# Mean nearest-neighbour distance, formation energy and band gap in a set of crystals of space group P-4m2

We list 11 crystals of space group P-4m2 in the table below. Each row shows the mean nearest-neighbour distance, formation energy and band gap of one crystal. These values were computed with mBEEF in VASP.

```
crystal        mean nearest-neighbour distance (Å)  formation energy (eV/atom)  band gap (eV)
Ge3Pb                                       2.5665                       0.160            0.0
Ge3Sn                                       2.5408                       0.058            0.0
SiGe3                                       2.4167                       0.013            0.8
Al2W5Mo                                     2.5325                      -0.125            0.0
TaAl2W5                                     2.5471                      -0.135            0.0
NbAl2W5                                     2.5459                      -0.140            0.0
TiAl2W5                                     2.5351                      -0.144            0.0
Al2TeC                                      2.1804                      -0.162            0.0
Al2CS                                       2.0621                      -0.701            0.9
Al2CO                                       1.9192                      -1.467            1.6
Na4InBH8Cl2O8                               1.3674                      -1.611            4.4
```

The formation energy ranges from -1.611 eV/atom for Na4InBH8Cl2O8 to 0.160 eV/atom for Ge3Pb. In most cases, the crystal with the larger mean nearest-neighbour distance also has the higher formation energy. NbAl2W5 and SiGe3 form an exception. NbAl2W5 has the larger mean nearest-neighbour distance of the two, with 2.5459 Å against 2.4167 Å. Its formation energy, however, is lower, with -0.140 eV/atom against 0.013 eV/atom. The mean formation energy is 0.077 eV/atom for the 3 crystals that contain germanium. It is -0.561 eV/atom for all other crystals.